The substitution energy and change in volume per atom of hafnium-doped crystals

This table covers 12 hafnium-doped crystals. For each, the substitution energy and change in volume per atom were computed with PET-OMAD-S. UPET 0.3.1 was used.

| crystal | crystal structure | defect | substitution energy (eV) | change in volume (%) |
|---|---|---|---|---|
| PbTiO3 | P4mm | Hf-doped, cell of 30 atoms | -1.0 | 1.522 |
| NbB2 | P6/mmm | Hf-doped, +1.2% biaxial strain in the (0001) plane, cell of 24 atoms | -0.9 | 0.236 |
| TaNbVC3 | P3m1 | Hf-doped, cell of 24 atoms | -0.9 | 0.852 |
| NbW2 | cubic Laves | Hf-doped, cell of 24 atoms | -0.6 | 0.555 |
| TiPd2 | I4/mmm | Hf-doped, cell of 27 atoms | -0.4 | 1.276 |
| VB2 | P6/mmm | Hf-doped, cell of 24 atoms | 0.0 | 3.729 |
| ZrTi2N3 | P-3m1 | Hf-doped, cell of 24 atoms | 0.0 | -0.254 |
| Ti | hcp | Hf-doped, +1.6% biaxial strain in the (0001) plane, cell of 36 atoms | 0.1 | 0.439 |
| Ti3CN2 | P-3m1 | Hf-doped, cell of 24 atoms | 0.3 | 2.214 |
| TiNb2Mo4 | Fmm2 | Hf-doped, cell of 28 atoms | 0.3 | 0.696 |
| V5SiB2 | I4/mcm | Hf-doped, cell of 32 atoms | 0.9 | 2.297 |
| CaPd2Ge2 | I4/mmm | Hf-doped, cell of 25 atoms | 1.3 | -2.645 |

A clear link between substitution energy and change in volume per atom is not seen here.

All defects are taken as neutral, and their energies refer to atoms exchanged with the pure elements.